The table lists the band gap, ionisation energy and electron affinity of 8 films with (010) faces. The values were calculated with PBE0@PBE in GPAW 26.7.0. The crystal structures had been relaxed with r2SCAN before these calculations.

| crystal | crystal structure | film | band gap (eV) | ionisation energy (eV) | electron affinity (eV) |
|---|---|---|---|---|---|
| Pb3Se2S(010) | Immm | 12.1 Å | 2.360 | 5.2 | 2.8 |
| TlAgSe(010) | Pnma | 11.5 Å | 2.220 | 5.6 | 3.4 |
| AlGaInAs3(010) | Imm2 | 6.2 Å | 1.583 | 5.8 | 4.2 |
| Lu2Se3(010) | Immm | 8.3 Å | 3.153 | 6.4 | 3.2 |
| AlGa4InN6(010) | Cm | 9.8 Å | 3.584 | 7.2 | 3.6 |
| Ta2O5(010) | Cmmm | 13.0 Å | 3.504 | 7.2 | 3.7 |
| NaNO2(010) | Imm2 | 8.1 Å | 4.538 | 7.9 | 3.4 |
| SnSiO4(010) | P2_12_12 | 4.9 Å | 5.566 | 9.7 | 4.2 |

The table shows a tendency. The larger the band gap, the higher the ionisation energy, in most cases. Pb3Se2S(010) and AlGaInAs3(010) are an exception. Pb3Se2S(010) has the larger band gap (2.360 eV against 1.583 eV). Yet its ionisation energy is lower, at 5.2 eV against 5.8 eV.